Computed formation energy, volume per atom and density of crystals that contain sulfur

Let's look at 17 crystals that contain sulfur. We use SIESTA with LDA to calculate their formation energy, volume per atom and density, and the table sums them up. Unlike the other columns, the mean atomic mass follows from the formula rather than from the calculations.

| crystal | formation energy (eV/atom) | mean atomic mass (u) | volume per atom (Å³) | density (g/cm³) |
|---|---|---|---|---|
| BS (R-3m) | −0.59 | 21.44 | 13.1 | 2.7 |
| AlCuS2 (I-42d) | −0.95 | 38.66 | 17.8 | 3.6 |
| Sc4SN3 (Pm-3m) | −2.31 | 31.74 | 12.3 | 4.3 |
| WS3 (P4/nmm) | −0.21 | 70.00 | 27.1 | 4.3 |
| NbInS4 (R-3m) | −0.85 | 55.99 | 19.4 | 4.8 |
| TiMo3S8 (Imm2) | −1.30 | 49.35 | 16.9 | 4.9 |
| ZrSeS (P2_1/m) | −1.64 | 67.42 | 22.3 | 5.0 |
| GeSnS2 (R-3m) | −0.48 | 63.86 | 21.1 | 5.0 |
| PbS (zinc blende) | −0.37 | 119.63 | 34.4 | 5.8 |
| NiS (R3m) | −0.63 | 45.38 | 12.9 | 5.8 |
| HfNb3S4O4 (Cmmm) | −2.22 | 54.12 | 15.2 | 5.9 |
| CdS (NiAs type) | −0.61 | 72.23 | 19.6 | 6.1 |
| ZrHf2PtS8 (P-1) | −1.40 | 74.98 | 19.9 | 6.3 |
| ZrTe2S (P2_1/m) | −0.99 | 94.62 | 24.6 | 6.4 |
| ZnHgTeS (P3m1) | −0.34 | 106.41 | 26.2 | 6.7 |
| PbSeS (Ima2) | −0.41 | 106.08 | 24.4 | 7.2 |
| PtS2 (CdI2 type) | −0.70 | 86.40 | 16.3 | 8.8 |

The table shows a clear tendency. Crystals whose mean atomic mass is higher mostly have a volume per atom that is larger too. Take PtS2 and GeSnS2. The mean atomic mass of PtS2 is higher, 86.40 u against 63.86 u, but its volume per atom, 16.3 Å³, is smaller than that of GeSnS2, 21.1 Å³. We also see it for HfNb3S4O4 compared with AlCuS2: HfNb3S4O4 has the higher mean atomic mass, 54.12 u to 38.66 u, while its volume per atom of 15.2 Å³ is smaller than the 17.8 Å³ we get for AlCuS2. PbS has the largest volume per atom in the table, 34.4 Å³, and Sc4SN3 has the smallest, 12.3 Å³.

LDA tends to underestimate volumes a little, and that pushes the densities slightly above measured values.